# Table of films that contain niobium with their surface energy and mean nearest-neighbour distance

Below you'll find surface energy and mean nearest-neighbour distance for 7 films that contain niobium. These are calculated values (PBEsol, run in the unnamed plane-wave code).

```
crystal          crystal structure    film  surface energy (J/m²)  mean nearest-neighbour distance (Å)
TaNbSe8(110)                  P422  16.7 Å                    0.2                               2.5032
TaNbC2(110)                 P4/mmm   6.7 Å                    1.8                               2.1488
NbSi2(11-20)                P6_422   6.4 Å                    2.3                               2.5421
ZrHfNbN3(11-20)               P3m1   4.8 Å                    2.8                               2.1503
TaNbN2(11-20)                P-6m2  10.3 Å                    2.9                               2.1152
HfNbCN(11-20)                  R3m   9.5 Å                    3.1                               2.1400
Zr2NbC2N(10-10)              P-3m1   8.4 Å                    3.5                               2.1393
```

Crystals with a higher surface energy mostly have a smaller mean nearest-neighbour distance, though not in every case. NbSi2(11-20) and TaNbSe8(110) go against it. The surface energy of NbSi2(11-20) is higher than that of TaNbSe8(110) (2.3 J/m² and 0.2 J/m²), but the mean nearest-neighbour distance of NbSi2(11-20) is larger: 2.5421 Å compared with 2.5032 Å. The mean nearest-neighbour distance ranges from 2.1152 Å for TaNbN2(11-20) up to 2.5421 Å for NbSi2(11-20).